The table lists the density, band gap and mean nearest-neighbour distance of 16 crystals that contain gallium, calculated with vdW-DF-cx in SIESTA. The mean atomic mass listed in the table is obtained from the formula and does not depend on the calculations.

| crystal | structure | density (g/cm³) | band gap (eV) | mean atomic mass (u) | mean nearest-neighbour distance (Å) |
|---|---|---|---|---|---|
| GaInTe2 | I4/mcm | 6.2 | 0.00 | 109.9 | 2.8719 |
| ScGaGe2Te5 | P3m1 | 5.9 | 0.00 | 99.8 | 2.8623 |
| GaBi | zinc blende | 7.0 | 0.00 | 139.4 | 2.7748 |
| GaIr | CsCl type | 15.4 | 0.00 | 131.0 | 2.6378 |
| Li2GaRh | F-43m | 5.8 | 0.00 | 46.6 | 2.5933 |
| Ga3InSb3P | Pm | 5.2 | 0.00 | 90.0 | 2.5712 |
| AlGa2SbAs2 | Cm | 4.8 | 0.42 | 73.0 | 2.5127 |
| GaAgSe2 | P-4m2 | 5.6 | 0.00 | 83.9 | 2.5063 |
| Hf3GaN2 | Immm | 12.3 | 0.00 | 105.5 | 2.2616 |
| GaIn3N4 | P3m1 | 6.5 | 0.00 | 58.8 | 2.0968 |
| GaInO2 | P6_3/mmc | 6.9 | 0.00 | 54.1 | 2.0851 |
| Ga4AsN3 | P-43m | 5.7 | 0.00 | 49.5 | 2.0767 |
| AlGaPN | P3m1 | 3.7 | 0.00 | 35.4 | 2.0539 |
| GaInN2 | P3m1 | 6.4 | 0.15 | 53.1 | 2.0305 |
| Al2GaInO6 | R3 | 5.5 | 2.90 | 33.5 | 1.9351 |
| AlGaO3 | I4/mcm | 5.0 | 0.41 | 28.9 | 1.8970 |

Mean nearest-neighbour distance and mean atomic mass are positively correlated in this set: crystals whose mean nearest-neighbour distance is larger mostly have a higher mean atomic mass. The trend does not hold for Li2GaRh and Hf3GaN2. Although the mean nearest-neighbour distance of Li2GaRh, 2.5933 Å, is larger than that of Hf3GaN2, 2.2616 Å, the mean atomic mass of Li2GaRh (46.6 u) is lower than that of Hf3GaN2 (105.5 u). The tendency is also not followed by GaInTe2 relative to GaBi. The mean nearest-neighbour distance is larger for GaInTe2 (2.8719 Å) than for GaBi (2.7748 Å), whereas the mean atomic mass is lower for GaInTe2 (109.9 u) than for GaBi (139.4 u). No crystal in the table exceeds the mean nearest-neighbour distance of GaInTe2 (2.8719 Å), and none falls below that of AlGaO3 (1.8970 Å).

Whether each of these crystals can actually be made is not established by such calculations. Some are known only on paper.